### Calculated mean nearest-neighbour distance and formation energy of crystals that contain silicon

For 10 crystals that contain silicon, the mean nearest-neighbour distance and formation energy are given in the following table. The values were obtained from calculations with PBE in VASP 6.6.1.

| crystal | structure | mean nearest-neighbour distance (Å) | formation energy (eV/atom) |
|---|---|---|---|
| MgSiSb2 | I-42d | 2.6718 | -0.0416 |
| Hf2Ti3Nb3Si8 | Pmm2 | 2.6120 | -0.4280 |
| NbMoSi2Ge2 | F222 | 2.5795 | -0.2844 |
| HfNb3Si8 | C222 | 2.5787 | -0.5271 |
| Ru6MoSi6 | P6/mmm | 2.4266 | -0.2466 |
| MgNi4Si | P-6m2 | 2.3612 | -0.2605 |
| FeNiSi2 | P2_1 | 2.3124 | -0.5346 |
| Si15C | Amm2 | 2.2491 | 0.0865 |
| Ti2Si3C5 | P3m1 | 1.9322 | -0.1787 |
| ZrHf2SiO8 | I-4m2 | 1.8528 | -3.1761 |

No clear relation between mean nearest-neighbour distance and formation energy can be seen in this table.

Whether all of these crystals can be made is not shown by calculations of this kind, and some of them exist only on paper.